### Lattice parameter a and band gap for a set of crystals of space group Pmc2_1 that contain phosphorus

Listed: lattice parameter a and band gap of 9 crystals of space group Pmc2_1 that contain phosphorus, computed with PBE in VASP 6.6.1.

| crystal | a (Å) | band gap (eV) |
|---|---|---|
| GaPO4 | 2.76 | 2.55 |
| Al2AsP | 3.96 | 1.67 |
| KSiSn2P3 | 3.85 | 1.09 |
| AlGaPN | 3.50 | 0.71 |
| GaInAsP | 4.13 | 0.30 |
| GaBP2 | 3.49 | 0.23 |
| Ru2AsP | 3.21 | 0.00 |
| AuPTeI | 3.84 | 0.00 |
| Mn2AsP | 3.30 | 0.00 |

The band gap and the lattice parameter a appear unrelated here. At 4.13 Å, the lattice parameter a of GaInAsP is the largest in the table. The smallest is that of GaPO4, at 2.76 Å.